The 16 crystals that contain tantalum in the following table are characterised by their formation energy and mean nearest-neighbour distance, each value being the result of a calculation with PBEsol in VASP.

| crystal | structure | formation energy (eV/atom) | mean nearest-neighbour distance (Å) |
|---|---|---|---|
| Lu3TaO7 | C222_1 | -3.4482 | 2.0743 |
| Sr2ScTaO6 | Amm2 | -3.2445 | 2.1196 |
| Sr2TaRuO6 | P4/mmm | -2.5581 | 2.1126 |
| Ta3NbGa4O16 | C2 | -2.5077 | 1.9290 |
| TaNbCr2O8 | Imm2 | -2.5030 | 1.9348 |
| TaAgS3 | Pnma | -0.6689 | 2.3693 |
| TiTa2Si6 | C222 | -0.6253 | 2.5542 |
| TaMoSi | Fmmm | -0.4552 | 2.5521 |
| Hf2TaNbSi4 | Pmmm | -0.4375 | 2.6417 |
| TaNb3Ru4Sb4 | P-43m | -0.4021 | 2.6500 |
| TiTaSiGe | Pmmm | -0.3868 | 2.5761 |
| Ta2Nb2Si3Ge | Pm | -0.3532 | 2.6469 |
| TaVSiGe | Pmm2 | -0.2738 | 2.5639 |
| Ta3VSe10 | Amm2 | -0.2683 | 2.3622 |
| Ta2NbWGe8 | Pmmm | -0.2451 | 2.7306 |
| Ti2TaVMo2 | Pmma | 0.0937 | 2.6799 |

The mean nearest-neighbour distance and the formation energy tend to go together: where the mean nearest-neighbour distance is larger, the formation energy is mostly higher as well. The tendency does not hold everywhere. Compared with Ta3VSe10, Hf2TaNbSi4 has the larger mean nearest-neighbour distance (2.6417 Å against 2.3622 Å) but a formation energy that is lower, -0.4375 eV/atom against -0.2683 eV/atom. Among these crystals the mean nearest-neighbour distance is largest for Ta2NbWGe8, at 2.7306 Å, and smallest for Ta3NbGa4O16, at 1.9290 Å.